Degrees of spin polarisation near the Fermi level of crystals that contain chromium

This table brings together 13 crystals that contain chromium and their degrees of spin polarisation near the Fermi level. The numbers come from LDA calculations run in Quantum ESPRESSO. The crystal structures had been relaxed beforehand with PBEsol. The mean atomic mass is fixed by the formula, so it is not a calculated result like the rest.

```
crystal     structure  degree of spin polarisation (%)  mean atomic mass (u)
Cs2CrS2          Ibam                            99.83                 76.39
CrO2         P4_2/mnm                            98.90                 28.00
Ta2CrN3         P-62m                            64.56                 75.99
CrBe2Co       Heusler                            45.30                 32.24
CrB2           P6/mmm                            41.66                 24.54
CrC         rock salt                            33.52                 32.00
Cr2SbTe         P-6m2                            25.68                 88.34
NbCr2AlSe6         R3                            23.69                 69.77
CrFe3            R-3m                            21.19                 54.88
CrAs             Pnma                            18.83                 63.46
CrAs        NiAs type                            18.11                 63.46
NbCr2N3          Immm                             8.85                 39.82
CrPb2          P6_222                             6.82                155.47
```

Of all the crystals in the table, Cs2CrS2 has the highest degree of spin polarisation near the Fermi level at 99.83 %, while CrPb2 has the lowest degree of spin polarisation near the Fermi level at 6.82 %. We looked for a connection between the mean atomic mass and the degree of spin polarisation near the Fermi level in these data, but there is no clear one.